The table lists the formation energy, minimum direct gap and volume per atom of 13 crystals of space group P3m1 that contain sulfur, as calculated with PBEsol in the unnamed code. The mean atomic masses are obtained from the formulas, not from the calculations. It should be borne in mind that such calculations do not establish whether every one of these crystals can be made. Some are known only on paper.

```
crystal,formation energy (eV/atom),minimum direct gap (eV),volume per atom (Å³),mean atomic mass (u)
Cd2HgS3,-0.49,0.33,24.914,86.93
ZnCd5Se3S3,-0.61,0.56,25.386,80.04
Ge3TeSeS,-0.19,0.37,22.380,76.09
MgCd3Se2S2,-0.79,0.85,25.831,72.95
Zn2CdSe2S,-0.66,1.10,23.104,72.20
Zn2Cd4SeS5,-0.66,0.65,23.324,68.31
ZnCd3S4,-0.67,1.17,23.290,66.36
Zn3CdSe2S2,-0.69,1.24,22.098,66.33
Zn3HgS4,-0.65,0.83,20.612,65.62
Zn3CdS4,-0.76,1.52,20.493,54.60
MgZn3SeS3,-0.92,1.61,20.803,49.45
Mg3Zn3SeS5,-1.08,1.81,21.390,42.36
Mg8Se3S5,-1.34,2.57,23.857,36.98
```

The formation energy ranges from -1.34 eV/atom for Mg8Se3S5 to -0.19 eV/atom for Ge3TeSeS. On the whole, a larger minimum direct gap goes together with a lower formation energy in this table. One exception concerns ZnCd3S4 and MgCd3Se2S2. The minimum direct gap is larger for ZnCd3S4 (1.17 eV) than for MgCd3Se2S2 (0.85 eV), while the formation energy of ZnCd3S4, at -0.67 eV/atom, is higher than that of MgCd3Se2S2, at -0.79 eV/atom. For the 4 crystals that contain magnesium, the formation energy averages -1.03 eV/atom. The other crystals average -0.60 eV/atom.